VASP calculations at the PBEsol level were carried out for 10 point defects in crystals that contain manganese, and the resulting maximum shift of a host atom and outward shift of the neighbours are tabulated below.

| crystal | crystal structure | defect | max. shift of a host atom (Å) | mean outward shift of neighbours (Å) |
|---|---|---|---|---|
| MnAu | CsCl type | Mn-on-Au antisite, cell of 32 atoms | 0.1 | −0.01 |
| TaNbMn4 | F-43m | Mn-on-Nb antisite, cell of 24 atoms | 0.1 | −0.04 |
| Mn3W3C | Fd-3m | Mn vacancy (12-fold site), cell of 27 atoms | 0.1 | −0.02 |
| Mn2As | P4/nmm | Mn vacancy (12-fold site), cell of 23 atoms | 0.1 | −0.02 |
| MnO2 | P4_2/mnm | O vacancy, cell of 23 atoms | 0.1 | 0.09 |
| NaMnSb | P4/nmm | Sb-on-Na antisite, cell of 24 atoms | 0.2 | −0.01 |
| Lu2MnS4 | spinel | Lu vacancy, cell of 27 atoms | 0.2 | 0.11 |
| Mn2In2O7 | Fd-3m | Mn-on-In antisite, cell of 44 atoms | 0.2 | −0.18 |
| Mg3MnO4 | Pm-3m | Mn vacancy, cell of 31 atoms | 0.2 | 0.20 |
| CaMn2Sb2 | P-3m1 | Sb vacancy, −2.4% biaxial strain in the (0001) plane, cell of 29 atoms | 0.5 | −0.41 |

The values in the table give no indication of a clear link between the maximum shift of a host atom and the outward shift of the neighbours. The largest outward shift of the neighbours in the table is found for the Mn vacancy in Mg3MnO4 (0.20 Å), the smallest for the Sb vacancy in CaMn2Sb2 (−0.41 Å).